Data set on films that contain aluminium: ionisation energy, band gap and electron affinity

For 11 films that contain aluminium, the ionisation energy, band gap and electron affinity were computed with PBEsol using Quantum ESPRESSO 7.5, and the results are collected in the following table.

```
crystal             crystal structure    film  ionisation energy (eV)  band gap (eV)  electron affinity (eV)
Al2Ga2InAs5(11-20)                R3m   6.1 Å                     5.1            0.2                    4.92
AlGaIn3P5(010)                   Imm2   8.1 Å                     5.3            1.1                    4.17
Al5As4P(100)                      I-4   4.5 Å                     5.6            0.7                    4.89
GaAlN2(100)                    Pca2_1   8.2 Å                     5.7            2.1                    3.59
AlAs(11-20)                  wurtzite   8.0 Å                     5.5            1.6                    3.92
Al2S3(0001)                      R-3c   8.2 Å                     7.0            2.3                    4.67
InAlN2(110)                     I-42d   6.6 Å                     5.3            1.0                    4.34
Al4InP5(11-20)                    R3m   5.9 Å                     5.6            0.4                    5.13
AlGaInSb3(100)                   Imm2   8.9 Å                     4.6            0.6                    4.02
GaAl3N4(11-20)                   P3m1   7.8 Å                     5.7            2.4                    3.31
Al2O3(100)                       C2/m  17.3 Å                     6.9            4.3                    2.61
```

Of the crystals listed, Al4InP5(11-20) has the largest electron affinity, 5.13 eV, and Al2O3(100) has the smallest electron affinity, 2.61 eV. An inverse relation between band gap and electron affinity is observed: a larger band gap mostly goes with a smaller electron affinity.

Compare Al2S3(0001) and AlGaInSb3(100): the band gap is larger for Al2S3(0001) (2.3 eV against 0.6 eV), whereas the electron affinity of Al2S3(0001) is larger (4.67 eV against 4.02 eV). This does not follow the tendency. A mean electron affinity of 4.73 eV is obtained for the 3 crystals that contain phosphorus, compared with 3.92 eV for the others.